The following entries cover 9 crystals that contain aluminium. Their density of states near the Fermi level and Fermi velocity are calculated values, obtained with LDA in CP2K. Structural relaxation had been carried out earlier with PBEsol. Mean atomic masses are derived from the formulae, not from the calculations.

| crystal | DOS within 0.2 eV of the Fermi level (states/eV per atom) | mean atomic mass (u) | mean Fermi velocity (×10⁵ m/s) |
|---|---|---|---|
| AlGa (C2/m) | 0.38 | 48.35 | 12.852 |
| Al2Cu (antifluorite) | 0.28 | 39.17 | 11.520 |
| AlInSbAs (R3m) | 0.45 | 84.62 | 8.049 |
| AlNi (CsCl type) | 0.41 | 42.84 | 7.050 |
| Al2CoAg (P4/mmm) | 0.37 | 55.19 | 5.847 |
| TiAl (C2/m) | 0.65 | 37.42 | 3.328 |
| TiAlCu (I4mm) | 0.70 | 46.13 | 3.061 |
| AlGaCo2 (Heusler) | 0.61 | 53.64 | 2.762 |
| MnAlCo2 (Heusler) | 0.56 | 49.95 | 1.578 |

Of the crystals listed, AlGa has the highest Fermi velocity, at 12.852 ×10⁵ m/s, and MnAlCo2 the lowest, at 1.578 ×10⁵ m/s. Crystals with a higher density of states near the Fermi level tend to have a lower Fermi velocity, although the relation is not strict.

One exception is AlInSbAs: its density of states near the Fermi level of 0.45 states/eV per atom is higher than the 0.37 states/eV per atom of Al2CoAg, but its Fermi velocity, 8.049 ×10⁵ m/s, is higher than that of Al2CoAg, 5.847 ×10⁵ m/s. The 3 crystals that contain cobalt have a mean Fermi velocity of 3.396 ×10⁵ m/s, against 7.643 ×10⁵ m/s for the others.